Calculations with r2SCAN in VASP 6.6.1 supply the phonon-limited hole mobility at 300 K and minimum direct gap of 15 crystals that contain aluminium, which the following table sets side by side. The mobility also draws on other calculations: HSE06 bands from VASP, and GGA electron–phonon couplings from Quantum ESPRESSO.

| crystal | structure | hole mobility at 300 K (cm²/(V s)) | minimum direct gap (eV) |
|---|---|---|---|
| AlIn2Sb3 | P3m1 | 902 | 0.55 |
| Al2BAsP2 | I-4m2 | 416 | 1.13 |
| AlGa2InAs4 | Amm2 | 333 | 0.82 |
| Al4SbP3 | Amm2 | 329 | 0.81 |
| TaAlPt | half-Heusler | 275 | 0.83 |
| AlBP2 | Pmn2_1 | 259 | 0.89 |
| AlGa2InP4 | Amm2 | 251 | 1.73 |
| AlAs | wurtzite | 244 | 2.29 |
| ScAlN2 | C2/m | 194 | 2.13 |
| AlGaTlP3 | P3m1 | 159 | 0.90 |
| AlBPN | Pmc2_1 | 144 | 1.41 |
| Al2GaP3 | P3m1 | 133 | 2.54 |
| ScAl3N4 | P3m1 | 46 | 3.39 |
| Al2GaN3 | Imm2 | 43 | 3.83 |
| AlGaIn2N4 | P3m1 | 36 | 0.83 |

Between AlGaIn2N4, at 36 cm²/(V s), and AlIn2Sb3, at 902 cm²/(V s), lie the phonon-limited hole mobilities at 300 K of all the other crystals. Sort the crystals by minimum direct gap, and their phonon-limited hole mobilities at 300 K mostly run the other way. Compare AlAs with AlGaIn2N4. The minimum direct gap is larger for AlAs, 2.29 eV against 0.83 eV, and still the phonon-limited hole mobility at 300 K of AlAs is higher: 244 cm²/(V s) against 36 cm²/(V s). The mean phonon-limited hole mobility at 300 K reaches 93 cm²/(V s) in the 5 crystals that contain nitrogen and 330 cm²/(V s) in the remaining crystals.